Calculated with PBE in CP2K, the density of states near the Fermi level and work function of 9 films with (001) faces that contain gold are set out below. All crystal structures were relaxed beforehand with PBEsol.

\begin{tabular}{lrrrr}
\hline
crystal & crystal structure & film & DOS within 0.2 eV of the Fermi level (states/eV per atom) & work function (eV) \\
\hline
Hf2Au(001) & – & 12 Å, Hf at the surface & 1.399 & 4.16 \\
HfMnAu(001) & – & 12 Å, Mn at the surface & 0.685 & 3.50 \\
Ni2AuSn(001) & Cmcm & 6.5 Å & 0.671 & 4.74 \\
AuSn4(001) & Ccce & 13.0 Å & 0.454 & 4.22 \\
AlAuHg(001) & – & 9 Å, Hg at the surface & 0.387 & 4.50 \\
GaAu(001) & Pnma & 9.5 Å & 0.365 & 4.24 \\
AlAu2(001) & – & 9 Å, Au at the surface & 0.309 & 4.82 \\
Cu2Au(001) & – & 11 Å, Au at the surface & 0.294 & 5.14 \\
Au(001) & fcc & 10.2 Å & 0.265 & 5.14 \\
\hline
\end{tabular}

- At 1.399 states/eV per atom, the density of states near the Fermi level of Hf2Au(001) is the highest in the table. The density of states near the Fermi level of Au(001), at 0.265 states/eV per atom, is the lowest.
- Crystals with a larger work function tend to have a lower density of states near the Fermi level.
- One departure from the tendency involves Ni2AuSn(001) and GaAu(001). Although Ni2AuSn(001) has the larger work function of the two, at 4.74 eV against 4.24 eV, its density of states near the Fermi level of 0.671 states/eV per atom is higher than the 0.365 states/eV per atom of GaAu(001).